The table below lists the density of states near the Fermi level, maximum atomic spin moment and distance to the site's neighbours of 7 point defects in crystals that contain nickel. All values were calculated with r2SCAN+rVV10 in the unnamed code.

```
crystal   crystal structure                      defect  DOS within 0.4 eV of the Fermi level (states/eV per atom)  max. spin moment of an atom (μB)  mean distance to neighbours (Å)
Ni                      fcc  Nb-doped, cell of 27 atoms                                                      1.112                              0.84                            2.496
AlNi7                 Fm-3m  Zn-doped, cell of 32 atoms                                                      0.973                              0.80                            2.472
FeNi3            Cu3Au type  Ru-doped, cell of 32 atoms                                                      0.647                              3.23                            2.507
ZrNi2Si2             I4/mmm  Co-doped, cell of 25 atoms                                                      0.524                              1.12                            2.250
AlNi              CsCl type  Co-doped, cell of 32 atoms                                                      0.460                              2.05                            2.470
InNi              CsCl type                    6.25% Co                                                      0.455                              1.42                            2.699
MnNi              CsCl type  Cu-doped, cell of 32 atoms                                                      0.444                              3.80                            2.525
```

The density of states near the Fermi level mostly falls as the maximum atomic spin moment rises. The tendency does not hold for Ru-doped FeNi3 and InNi with 6.25% Co. Although the maximum atomic spin moment is larger for Ru-doped FeNi3, at 3.23 μB compared with 1.42 μB, its density of states near the Fermi level of 0.647 states/eV per atom is higher than the 0.455 states/eV per atom of InNi with 6.25% Co. The density of states near the Fermi level is highest for Nb-doped Ni (1.112 states/eV per atom). It is lowest for Cu-doped MnNi (0.444 states/eV per atom).